Table of change in volume per atom and distance to the site's neighbours for titanium-doped crystals

We ran PBE calculations in GPAW 26.7.0 for 13 titanium-doped crystals. The table shows the resulting change in volume per atom and distance to the site's neighbours.

```
crystal     crystal structure                      defect  change in volume (%)  mean distance to neighbours (Å)
In2CS                     R3m  Ti-doped, cell of 28 atoms                  -1.2                           1.9427
Ta                        bcc  Ti-doped, cell of 32 atoms                  -0.2                           2.8753
Al2Ga3As5                 R3m  Ti-doped, cell of 30 atoms                   0.9                           2.5196
AlGa5As6                 P3m1  Ti-doped, cell of 36 atoms                   0.9                           2.5089
Hf2Cu                  I4/mmm  Ti-doped, cell of 27 atoms                  -1.0                           2.9916
Y2O3                     Ia-3  Ti-doped, cell of 40 atoms                  -1.7                           2.1439
NaCuAs               P6_3/mmc  Ti-doped, cell of 24 atoms                  -7.8                           2.9567
TaTe4                    Cccm  Ti-doped, cell of 30 atoms                   0.0                           2.8800
CaGe2               CdI2 type  Ti-doped, cell of 27 atoms                  -2.0                           2.7730
BaHfAl4                 F-43m  Ti-doped, cell of 24 atoms                   0.1                           3.3576
BN                   wurtzite  Ti-doped, cell of 48 atoms                   4.2                           1.8890
ZrHfSi2S2                P4mm  Ti-doped, cell of 24 atoms                  -1.3                           2.6970
Na2Al2SiGe               P4mm  Ti-doped, cell of 24 atoms                  -0.1                           3.2340
```

The distance to the site's neighbours ranges from 1.8890 Å for Ti-doped BN to 3.3576 Å for Ti-doped BaHfAl4. In these crystals, change in volume per atom and distance to the site's neighbours do not appear to be related in any clear way. Averaged over the 3 crystals that contain hafnium, the distance to the site's neighbours is 3.0154 Å. For the rest it is 2.5723 Å.